### Mean nearest-neighbour distance, minimum optical phonon frequency, formation energy and maximum zone-centre phonon frequency without LO shift across crystals that contain sulfur

This table gives calculated mean nearest-neighbour distance, minimum optical phonon frequency, formation energy and maximum zone-centre phonon frequency without LO shift for 19 crystals that contain sulfur. The calculations used PET-OMAD-S and were run in UPET 0.3.1.

```
crystal            mean nearest-neighbour distance (Å)  min. optical phonon at Γ (cm⁻¹)  formation energy (eV/atom)  max. phonon at Γ, no LO shift (cm⁻¹)
Ba2SbPS6 (Fm-3m)                                 2.543                           -119.0                     -0.9282                                   310
NaNbS3 (Amm2)                                    2.421                            -50.2                     -0.8863                                   429
GaGeSbS4 (I-4m2)                                 2.551                            -91.5                     -0.2726                                   243
ZnPb2SeS2 (I-4m2)                                2.609                            -38.1                     -0.3964                                   276
CsLiS (P4/nmm)                                   2.825                             62.6                     -1.2439                                   372
GaBiS3 (R3c)                                     2.447                             52.1                     -0.4335                                   318
Cd6Te3Se2S (Pm)                                  2.642                             24.5                     -0.4655                                   258
Cu2HgSnSeS3 (Cm)                                 2.345                             39.6                     -0.3146                                   321
Mg3Cd2Se2S3 (R3m)                                2.482                             28.1                     -1.0331                                   376
In3SbS3 (R3c)                                    2.625                             43.9                     -0.3670                                   302
Pb5SeS4 (I4/mmm)                                 2.944                             22.2                     -0.5408                                   201
Pb3SeS2 (I4/mmm)                                 2.946                             25.3                     -0.5362                                   177
Hg3SeS2 (Imm2)                                   2.559                             21.0                     -0.1902                                   271
Ge3SnS4 (C2/m)                                   2.628                            -70.2                     -0.3164                                   237
Al4PS3N (P-6m2)                                  2.310                           -234.4                     -0.4422                                   512
YTi2S4I (P4/mmm)                                 2.446                             38.3                     -1.3609                                   383
ZnCu2PbS4 (I-42m)                                2.316                             69.9                     -0.3839                                   310
GaInS3 (P6_3/mmc)                                2.449                           -142.0                     -0.5180                                   366
Cu2ZnSnS4 (I-42m)                                2.299                             72.8                     -0.4901                                   339
```

Pb3SeS2 has the largest mean nearest-neighbour distance in the table, at 2.946 Å. Cu2ZnSnS4 has the smallest mean nearest-neighbour distance, at 2.299 Å. The maximum zone-centre phonon frequency without LO shift mostly goes down as the mean nearest-neighbour distance goes up. The tendency does not hold for CsLiS and GaGeSbS4. With 2.825 Å, CsLiS has a larger mean nearest-neighbour distance than GaGeSbS4 (2.551 Å), while its maximum zone-centre phonon frequency without LO shift, 372 cm⁻¹, is higher than that of GaGeSbS4 (243 cm⁻¹). A negative frequency in this table stands for an imaginary one. It means the structure is not stable in this form.